The table below lists the lattice parameter b, band gap and lattice parameter a of 15 crystals of space group Imma that contain indium, as calculated with PBE in VASP 6.6.1.

```
crystal,b (Å),band gap (eV),a (Å)
YZnIn,5.97,0.00,5.59
AlInO3,7.60,1.69,5.31
In2PTe,7.17,0.00,7.00
AlIn,8.96,0.00,6.38
Sc2AlInN4,8.89,0.76,6.37
MgGaInO4,6.27,2.09,6.13
ZnAlInO4,6.20,2.00,5.99
MgAlInS4,7.52,1.68,7.38
GaInCdO4,6.50,1.03,6.28
LuInSn,6.23,0.00,5.82
InCuAu,5.61,0.00,5.37
MnAlInCo,6.70,0.00,5.87
ScInCdO4,6.54,1.84,6.47
GaInCuO4,6.35,0.00,6.05
MgAlInO4,6.19,2.56,5.99
```

For these crystals, band gap and lattice parameter a appear to vary independently of each other. An almost identical band gap, 1.69 eV for AlInO3 and 1.68 eV for MgAlInS4, does not lead to a similar lattice parameter a. The values are 5.31 Å and 7.38 Å. Taking separately the 3 crystals that contain magnesium, one obtains a mean band gap of 2.11 eV. The other crystals give a mean of 0.61 eV. Calculations of this type do not indicate whether each of these crystals can be synthesised. Some are known only on paper.